This table covers 10 films with (110) faces. It shows surface energy and mean nearest-neighbour distance. Each value is a PET-MAD-S 1.6 result from UPET 0.3.1.

```
crystal       crystal structure    film  surface energy (J/m²)  mean nearest-neighbour distance (Å)
ScInN2(110)              P4/mmm   4.6 Å                   1.09                               2.2004
InBi(110)           zinc blende   9.7 Å                   0.36                               2.9173
Sn(110)                I4_1/amd  10.5 Å                   0.54                               2.9959
ZnO(110)              rock salt   6.0 Å                   1.69                               1.9970
SiO2(110)                rutile   9.0 Å                   1.48                               1.7297
AlAgSe2(110)              I-42d   4.3 Å                   0.37                               2.3899
Li2ZnGe(110)              F-43m   4.3 Å                   0.66                               2.5269
PbTe(110)             rock salt   9.3 Å                   0.27                               3.0604
YGe(110)                   Cmcm  12.0 Å                   1.68                               2.7980
GeO2(110)                rutile   6.3 Å                   0.92                               1.8153
```

At the top of the range is ZnO(110), with the highest surface energy: 1.69 J/m². At the bottom is PbTe(110), with 0.27 J/m². Look at surface energy and mean nearest-neighbour distance side by side. A higher surface energy usually comes with a smaller mean nearest-neighbour distance. Not every crystal fits. YGe(110) has a higher surface energy than GeO2(110) (1.68 J/m² against 0.92 J/m²), but a larger mean nearest-neighbour distance (2.7980 Å against 1.8153 Å). Compare ZnO(110) with YGe(110). Their surface energy values, 1.69 J/m² and 1.68 J/m², nearly match. Their mean nearest-neighbour distance values, 1.9970 Å and 2.7980 Å, clearly do not. Group the crystals by whether they contain oxygen. There are 3 that do, with a mean surface energy of 1.36 J/m². The others have a mean of 0.71 J/m².